### Computed distance to the site's neighbours and change in volume per atom of arsenic-doped crystals

The table covers 9 arsenic-doped crystals. Their distance to the site's neighbours and change in volume per atom were not measured but calculated, using PBEsol as implemented in VASP 6.6.1.

```
crystal   crystal structure                                                               defect  mean distance to neighbours (Å)  change in volume (%)
ZnO                wurtzite                                           As-doped, cell of 36 atoms                           2.3199                   3.8
Si                      R-3                                           As-doped, cell of 32 atoms                           2.4493                   0.6
ReSeS                 F-43m                                           As-doped, cell of 24 atoms                           2.4622                   0.4
Si3Ge2Sn               P3m1   As-doped, +1% biaxial strain in the (0001) plane, cell of 24 atoms                           2.4823                  −0.5
Be4NiSi               F-43m                                           As-doped, cell of 48 atoms                           2.5631                   1.3
HgCdTe2               P-4m2                                           As-doped, cell of 32 atoms                           2.5733                  −1.8
MgTe                   Imm2  As-doped, +0.5% biaxial strain in the (110) plane, cell of 32 atoms                           2.5874                  −1.3
Ag2Te                P2_1/c                                           As-doped, cell of 24 atoms                           2.7587                  −2.2
Sn3Te2Se              P-3m1                                           As-doped, cell of 24 atoms                           2.9150                  −1.0
```

Of all entries, As-doped Sn3Te2Se had the largest distance to the site's neighbours, at 2.9150 Å, and As-doped ZnO the smallest, at 2.3199 Å. Where the change in volume per atom was larger, the distance to the site's neighbours was mostly smaller. An example that did not follow was As-doped Be4NiSi against As-doped ReSeS. The change in volume per atom was 1.3 % for As-doped Be4NiSi and 0.4 % for As-doped ReSeS, yet the distance to the site's neighbours of As-doped Be4NiSi (2.5631 Å) was larger than that of As-doped ReSeS (2.4622 Å). Another exception was found for As-doped Sn3Te2Se, which had a larger change in volume per atom than As-doped HgCdTe2 (−1.0 % and −1.8 %) but a distance to the site's neighbours that was larger (2.9150 Å and 2.5733 Å). The 4 crystals that contain tellurium had a mean distance to the site's neighbours of 2.7086 Å, the others one of 2.4554 Å.